### Computed surface energy, mean nearest-neighbour distance, density of states near the Fermi level and work function for a set of films that contain silicon

Calculated values of surface energy, mean nearest-neighbour distance, density of states near the Fermi level and work function are given for 9 films that contain silicon. All calculations were carried out in GPAW 26.7.0 at the PBEsol level.

| crystal | crystal structure | film | surface energy (J/m²) | mean nearest-neighbour distance (Å) | DOS within 0.2 eV of the Fermi level (states/eV per atom) | work function (eV) |
|---|---|---|---|---|---|---|
| ZrHfCo4Si4(010) | C2/m | 7.4 Å | 2.88 | 2.32 | 1.02 | 4.64 |
| W2MoSi6(100) | C2/m | 7.8 Å | 2.70 | 2.54 | 0.57 | 4.53 |
| NiSi(100) | Pnma | 10.3 Å | 2.43 | 2.27 | 0.39 | 4.91 |
| TaWMoSi6(100) | Fmm2 | 9.1 Å | 2.43 | 2.56 | 0.59 | 4.30 |
| PtIrSiGe(100) | Pmn2_1 | 10.8 Å | 1.95 | 2.40 | 0.38 | 4.91 |
| Ni2SiGe(010) | Pmn2_1 | 5.3 Å | 1.92 | 2.32 | 0.64 | 4.74 |
| ZrSiGe(001) | C2/c | 6.8 Å | 1.80 | 2.62 | 0.72 | 3.66 |
| CoPtSi4(101) | P4/mmm | 6.4 Å | 1.19 | 2.31 | 0.21 | 4.87 |
| Si2GeC(11-20) | R3m | 5.1 Å | 0.82 | 2.00 | 0.31 | 4.87 |

The smallest mean nearest-neighbour distance was calculated for Si2GeC(11-20), 2.00 Å, whereas ZrSiGe(001) reaches the largest mean nearest-neighbour distance in the set, 2.62 Å. An inverse relation between work function and mean nearest-neighbour distance is observed: a larger work function mostly goes with a smaller mean nearest-neighbour distance. This does not hold for PtIrSiGe(100) compared with CoPtSi4(101). With a larger work function, 4.91 eV versus 4.87 eV, PtIrSiGe(100) nonetheless has a larger mean nearest-neighbour distance, 2.40 Å versus 2.31 Å.